Table: net spin moment per atom and Fermi velocity for crystals of three elements

For 16 crystals of three elements, the net spin moment per atom and Fermi velocity were calculated with PBE using the unnamed plane-wave code. The results are given below. The mean atomic mass is not a calculated result. It follows directly from the formula.

| crystal | structure | net moment per atom (μB) | mean Fermi velocity (×10⁵ m/s) | mean atomic mass (u) |
|---|---|---|---|---|
| Fe2CoPd | P4/mmm | 1.9 | 3.5 | 69 |
| MnCo2Pd | P4mm | 1.8 | 3.1 | 70 |
| FeCoNi | P3m1 | 1.6 | 2.5 | 58 |
| SmLuIn2 | Heusler | 1.5 | 1.3 | 139 |
| Mn2HgGe | Pmmm | 1.5 | 2.9 | 96 |
| FeCoPt2 | P4/mmm | 1.4 | 3.7 | 126 |
| MnPd2Ge | Heusler | 1.0 | 5.6 | 85 |
| FeHgPt2 | P4/mmm | 0.9 | 4.6 | 162 |
| MnFe2Ge | Heusler | 0.8 | 1.3 | 60 |
| LiErSe2 | R-3m | 0.7 | 0.9 | 83 |
| CoRe2Si | F-43m | 0.5 | 3.1 | 115 |
| VFeB2 | Amm2 | 0.4 | 3.1 | 32 |
| MnCrP2 | P-3m1 | 0.3 | 2.9 | 42 |
| NiPdRu | Fmm2 | 0.3 | 2.8 | 89 |
| NbVN2 | P4/mmm | 0.3 | 4.5 | 43 |
| V2MnFe | P4/mmm | 0.2 | 2.5 | 53 |

In this table, knowing the mean atomic mass of a crystal tells you little about its Fermi velocity. The two are not clearly linked. Start with the extremes. MnPd2Ge has the highest Fermi velocity in the table, at 5.6 ×10⁵ m/s. LiErSe2 has the lowest, at 0.9 ×10⁵ m/s.